Crystals of three elements: band gap and effective electron mass

The band gap and effective electron mass of 8 crystals of three elements are shown below. They were computed with Quantum ESPRESSO at the AM05 level. The crystal structures had been relaxed with PBEsol before these calculations. Unlike the other values, the mean atomic mass follows directly from the formula.

```
crystal           band gap (eV)  electron mass (mₑ)  mean atomic mass (u)
CaSO4 (Cmcm)              6.203                0.53                  22.7
Si2GeO6 (C2)              4.747                0.53                  25.0
MgZnO2 (Pm)               1.627                0.25                  30.4
AlGa4P5 (R3m)             1.504                0.35                  46.1
Li2CuBr3 (P-3m1)          2.039                0.30                  52.9
LiAsSe2 (Cm)              0.382                0.09                  60.0
LuYO3 (I4/mcm)            2.539                0.99                  62.4
PbClF (P4/nmm)            3.421                0.42                  87.2
```

Crystals with a larger effective electron mass mostly have a larger band gap as well. The tendency does not hold for LuYO3 and CaSO4. The effective electron mass of LuYO3 is larger: 0.99 mₑ against 0.53 mₑ. But its band gap is smaller: 2.539 eV against 6.203 eV. The mean effective electron mass is 0.57 mₑ for the 4 crystals that contain oxygen. It is 0.29 mₑ for the rest.